The following table contains calculated Young's modulus, density of states near the Fermi level and volume per atom for 6 crystals with the bcc structure. All calculations used WC and were run in GPAW.

```
crystal  Young's modulus (GPa)  DOS within 0.2 eV of the Fermi level (states/eV per atom)  volume per atom (Å³)
Ta                       188.5                                                        1.3                  17.8
Ba                        15.8                                                        1.2                  58.1
Mo                       325.2                                                        0.6                  15.4
Li                        11.7                                                        0.5                  20.7
Na                         7.4                                                        0.5                  36.9
W                        401.9                                                        0.5                  15.8
```

Across the table, the Young's modulus is highest for W (401.9 GPa) and lowest for Na (7.4 GPa). Crystals with a larger volume per atom generally have a lower Young's modulus, although the trend is not without exceptions. Ba and Li depart from this trend: Ba has the larger volume per atom (58.1 Å³ against 20.7 Å³), yet its Young's modulus is higher (15.8 GPa against 11.7 GPa).